Calculated maximum shift of a host atom, defect formation energy and outward shift of the neighbours of point defects in crystals that contain cobalt

We ran SevenNet-0 calculations in SevenNet for 7 point defects in crystals that contain cobalt and report their maximum shift of a host atom, defect formation energy and outward shift of the neighbours in the following table.

```
crystal    crystal structure                                      defect  max. shift of a host atom (Å)  defect formation energy (eV)  mean outward shift of neighbours (Å)
ZrCo2            cubic Laves         Co-on-Zr antisite, cell of 24 atoms                            0.2                           0.0                                −0.046
Y2Ga8Co               P4/mmm  Ga vacancy (site 3 of 3), cell of 32 atoms                            0.3                           0.7                                −0.046
Mn3Co2Ni7               P2/m  Ni vacancy (site 4 of 5), cell of 23 atoms                            0.1                           1.1                                −0.014
ZrTiCoSi2              I-4m2         Si-on-Ti antisite, cell of 25 atoms                            0.1                           1.2                                −0.074
AlFe2Co               P4/mmm                Fe vacancy, cell of 31 atoms                            0.1                           1.3                                −0.005
CoSb3                   Im-3         Sb-on-Co antisite, cell of 32 atoms                            0.4                           1.5                                 0.337
Co5NiS8                F-43m  Co vacancy (6-fold site), cell of 27 atoms                            0.1                           2.2                                 0.041
```

At the top of the range in defect formation energy sits the Co vacancy in Co5NiS8 with 2.2 eV, and at the bottom the Co-on-Zr antisite in ZrCo2 with 0.0 eV. In most cases, the crystal with the larger outward shift of the neighbours also has the higher defect formation energy. Compare the Co-on-Zr antisite in ZrCo2 and the Si-on-Ti antisite in ZrTiCoSi2: the Co-on-Zr antisite in ZrCo2 has a larger outward shift of the neighbours, −0.046 Å against −0.074 Å, and still its defect formation energy of 0.0 eV is lower than the 1.2 eV of the Si-on-Ti antisite in ZrTiCoSi2.

For the defect energies, the defects are taken as neutral and the atoms are exchanged with the pure elements.